Computed values of maximum atomic spin moment and degree of spin polarisation near the Fermi level: crystals of two elements

Values of maximum atomic spin moment and degree of spin polarisation near the Fermi level are given for 18 crystals of two elements. All were calculated with rev-vdW-DF2 in VASP 6.6.1.

```
crystal	structure	max. spin moment of an atom (μB)	degree of spin polarisation (%)
VCl3	R-3	1.85	100.00
FeCl2	fluorite	3.50	100.00
FeCl3	P6_3/mcm	0.95	99.93
TiCl3	R-3	0.83	99.87
VO2	P4_2/mnm	1.03	89.47
CrS2	CdI2 type	2.30	85.85
CeTe3	Cmcm	0.72	83.79
FeNi	CsCl type	2.69	82.83
CrS2	I-42d	2.04	78.33
FeCo3	Pmm2	2.35	47.77
MnPb	P2_13	3.21	47.35
Mn3Ge	Pm-3n	0.70	43.10
FePt3	Cu3Au type	3.19	38.20
AlCo	R-3m	0.62	23.48
TiZn2	cubic Laves	0.80	21.64
MnTe2	P6_3mc	2.91	19.88
MnS2	R-3m	2.71	11.62
FeBr3	R-3	3.69	5.63
```

No clear relation between maximum atomic spin moment and degree of spin polarisation near the Fermi level is seen in this table. Across the table, the maximum atomic spin moment ranges from 0.62 μB for AlCo to 3.69 μB for FeBr3.